The table below lists the Fermi velocity and maximum atomic spin moment of 10 crystals of two elements, all calculated with PBE in CP2K 2026.2. Before these calculations, the crystal structures were relaxed with a different method, PBEsol.

| crystal | structure | mean Fermi velocity (×10⁵ m/s) | max. spin moment of an atom (μB) |
|---|---|---|---|
| FeNi | R-3m | 3.7 | 2.565 |
| Co2Pd | P-3m1 | 4.0 | 1.808 |
| CoCu3 | Cmmm | 3.5 | 1.403 |
| TiAu2 | I4/mmm | 2.3 | 0.414 |
| CoRu | CsCl type | 3.5 | 1.405 |
| Cr3Si | Fm-3m | 2.9 | 0.000 |
| MnSe | NiAs type | 4.3 | 4.233 |
| MnN | rock salt | 5.4 | 2.802 |
| CoCu | NiAs type | 3.7 | 1.686 |
| Fe3Pt | R-3m | 3.5 | 2.817 |

Of the crystals in the table, MnSe has the largest maximum atomic spin moment, at 4.233 μB, and Cr3Si has the smallest, at 0.000 μB. There is a tendency here: the higher the Fermi velocity, the larger the maximum atomic spin moment. It does not hold for every pair. Not every pair follows this. The maximum atomic spin moment of Co2Pd (1.808 μB) is smaller than that of Fe3Pt (2.817 μB), even though Co2Pd has a higher Fermi velocity, 4.0 ×10⁵ m/s against 3.5 ×10⁵ m/s.